**Computed minimum direct gaps of crystals of space group R3m**

Calculations with optB88-vdW in SIESTA supplied the minimum direct gaps of the 11 crystals of space group R3m shown in the table. A relaxation with PBE+D3(BJ) preceded these calculations and supplied the crystal structures. The mean atomic mass is given by the composition alone and requires no calculation of the crystal.

```
crystal      minimum direct gap (eV)  mean atomic mass (u)
InBiTeSe2                      1.128                 121.9
GaInSeS                        0.548                  73.9
BiSbTe2S                       0.545                 123.6
In2SeS                         0.496                  85.2
Sc2Sb2Te5Se                    0.454                 105.0
GaInSe2                        0.306                  85.6
Bi4Te3S3                       0.301                 131.5
Sb2TeSe2                       0.287                 105.8
Bi2TeSeS                       0.208                 131.3
Sb2As2Te5Se                    0.201                 111.0
ScSb3Te3Se3                    0.187                 103.0
```

The minimum direct gap does not follow the mean atomic mass in any evident manner here. Among the crystals listed, InBiTeSe2 has the largest minimum direct gap, at 1.128 eV, and ScSb3Te3Se3 the smallest minimum direct gap, at 0.187 eV.